Effective electron mass and density of crystals of space group P2_1/c

The table lists effective electron mass and density for 10 crystals of space group P2_1/c, all calculated with PBE in Quantum ESPRESSO.

```
crystal	electron mass (mₑ)	density (g/cm³)
LaAgTeSe	0.283	6.92
LiLa2RuO6	1.520	6.32
ZrO2	1.670	5.67
ZrGeO4	0.503	5.56
Ba2Bi2O5	0.665	7.19
La2MgTiO6	2.258	5.94
Y2ZrHgO6	1.150	6.16
Y2ZrCdO6	0.521	5.61
GeSnO4	0.179	6.36
La2Te2BrCl	0.526	6.02
```

Sorting by density does not put the effective electron mass in any recognisable order. Range of effective electron mass: from 0.179 mₑ for GeSnO4 up to 2.258 mₑ for La2MgTiO6. LiLa2RuO6 and GeSnO4 have nearly the same density (6.32 g/cm³ and 6.36 g/cm³) but clearly different effective electron masses (1.520 mₑ and 0.179 mₑ).